The following 7 films with (010) faces are shown with mean nearest-neighbour distance and surface energy. The calculations used MEAM and were run in LAMMPS 22 Jul 2025.

| crystal | crystal structure | film | mean nearest-neighbour distance (Å) | surface energy (J/m²) |
|---|---|---|---|---|
| Fe3Pd(010) | Cmmm | 6.3 Å | 2.4972 | 1.7 |
| Ni2Pd(010) | Immm | 8.8 Å | 2.5361 | 1.8 |
| Ni3Pd(010) | P2_1/m | 7.2 Å | 2.4924 | 1.8 |
| Al6Co(010) | Immm | 5.6 Å | 2.6278 | 1.1 |
| Cu2Pt(010) | P2_1/m | 6.7 Å | 2.5154 | 1.8 |
| MnFeCo2(010) | Imm2 | 8.0 Å | 2.4118 | 2.0 |
| Ni2Pt(010) | P2_1/m | 4.0 Å | 2.4320 | 1.9 |

Al6Co(010) has the largest mean nearest-neighbour distance in the table, 2.6278 Å. MnFeCo2(010) has the smallest mean nearest-neighbour distance, 2.4118 Å. A larger mean nearest-neighbour distance goes with a lower surface energy in most cases here. Ni2Pd(010) and Fe3Pd(010) go against this. The mean nearest-neighbour distance of Ni2Pd(010) is larger, 2.5361 Å against 2.4972 Å. Yet its surface energy is higher, 1.8 J/m² against 1.7 J/m².